## Table of volume per atom and density for crystals that contain barium

This table gives the volume per atom and density of 15 crystals that contain barium. The values are results of calculations with PBEsol in GPAW. The column for mean atomic mass is taken from the formula alone, not from the calculations.

| crystal | structure | volume per atom (Å³) | density (g/cm³) | mean atomic mass (u) |
|---|---|---|---|---|
| BaZn2P2 | I4/mmm | 20.53 | 5.3 | 66 |
| Ba2TiSnO6 | Amm2 | 13.47 | 6.6 | 54 |
| BaRu2PbO6 | P4/nbm | 12.35 | 8.6 | 64 |
| BaSrTaSnO6 | P4/mmm | 14.07 | 7.3 | 62 |
| BaPb2P2 | P-3m1 | 30.01 | 6.8 | 123 |
| BaZn2Sn2 | P4/nmm | 24.70 | 6.8 | 101 |
| BaSrSeO | P4/mmm | 26.61 | 5.0 | 80 |
| Ba3PN | Pm-3m | 30.57 | 5.0 | 91 |
| Ba2NbSbS6 | P-3m1 | 25.85 | 4.4 | 68 |
| BaTiAg2Se4 | I222 | 25.90 | 5.7 | 90 |
| CsRbBa2I6 | Pmn2_1 | 46.70 | 4.5 | 125 |
| Ba2HgH6 | I4/mmm | 14.39 | 6.2 | 53 |
| BaGaSiH | P3m1 | 20.18 | 4.9 | 59 |
| Ba3SrBiSb | Imm2 | 41.51 | 5.5 | 138 |
| BaSrTi2O6 | Pmm2 | 12.29 | 5.6 | 42 |

The volume per atom spans a range from 12.29 Å³ for BaSrTi2O6 to 46.70 Å³ for CsRbBa2I6. On the whole, the volume per atom is larger where the mean atomic mass is higher. This is a tendency, not a law.

Compare BaRu2PbO6 and Ba2HgH6. The mean atomic mass of BaRu2PbO6 is higher, at 64 u against 53 u. Yet its volume per atom is smaller: 12.35 Å³ against 14.39 Å³. Consider the 5 crystals that contain oxygen. Their mean volume per atom is 15.76 Å³. The remaining crystals average 28.03 Å³. Take BaPb2P2, with a mean atomic mass of 123 u, and CsRbBa2I6, with 125 u. The two are close. The volume per atom, at 30.01 Å³ and 46.70 Å³, is not.